Summary of net spin moments per atom across crystals that contain zinc

For 11 crystals that contain zinc, the table lists net spin moments per atom. These are calculated values, obtained with PBE in VASP. I should mention that the crystal structures were relaxed beforehand with PBEsol, not with the method used here. The mean atomic mass follows from the formula alone and needs no calculation of this kind.

| crystal | structure | mean atomic mass (u) | net moment per atom (μB) |
|---|---|---|---|
| Mn2ZnHgSb4 | P-3m1 | 108 | 0.6 |
| MnZn4 | Im-3m | 63 | 0.0 |
| Mn3Zn2Ag | Cmmm | 67 | 1.6 |
| Mn3Zn2Cd | Cmmm | 68 | 1.5 |
| MnZnTe2 | R3m | 94 | 1.2 |
| MnZnTe2 | P4/mmm | 94 | 0.0 |
| ZnFe2HgSb4 | P-3m1 | 108 | 0.3 |
| ZnCo3NiCu3 | P-6m2 | 61 | 0.6 |
| Mn2ZnSe4 | spinel | 70 | 1.1 |
| Zn2Cr3Au | P-3m1 | 81 | 1.7 |
| ZnNi2O4 | spinel | 35 | 0.3 |

I can't see any clear relation between net spin moment per atom and mean atomic mass in this table.